Crystals that contain oxygen compared by transverse speed of sound, density, maximum zone-centre phonon frequency without LO shift and longitudinal speed of sound

For 8 crystals that contain oxygen we tabulate the transverse speed of sound, density, maximum zone-centre phonon frequency without LO shift and longitudinal speed of sound. These are computed results, obtained with MACE-MPA-0 using MACE.

```
crystal,structure,transverse speed of sound (km/s),density (g/cm³),"max. phonon at Γ, no LO shift (cm⁻¹)",longitudinal speed of sound (km/s)
TaNb2SbO10,Pm,3.40,5.324,893.8,6.760
NbVO4,Imm2,2.56,3.032,866.8,6.878
BaCaTi2O6,Cmcm,4.38,4.939,776.4,7.771
TiZnO3,Pna2_1,3.57,5.155,769.5,6.623
KScHf2O6,C2/m,2.83,5.522,744.5,5.239
Hf2TaIrO8,Cmm2,2.87,9.713,732.9,5.778
Ba2SrRuO6,R-3,1.61,5.756,685.2,4.491
MgSc2Al2CdO8,Pm,3.62,4.173,672.3,7.421
```

Of the crystals listed, Hf2TaIrO8 has the highest density (9.713 g/cm³) and NbVO4 the lowest (3.032 g/cm³). The longitudinal speed of sound and the density tend to move in opposite directions: a higher longitudinal speed of sound mostly goes with a lower density. The trend does not hold for BaCaTi2O6 and NbVO4. Although the longitudinal speed of sound of BaCaTi2O6 is higher (7.771 km/s against 6.878 km/s), its density of 4.939 g/cm³ is higher than the 3.032 g/cm³ of NbVO4.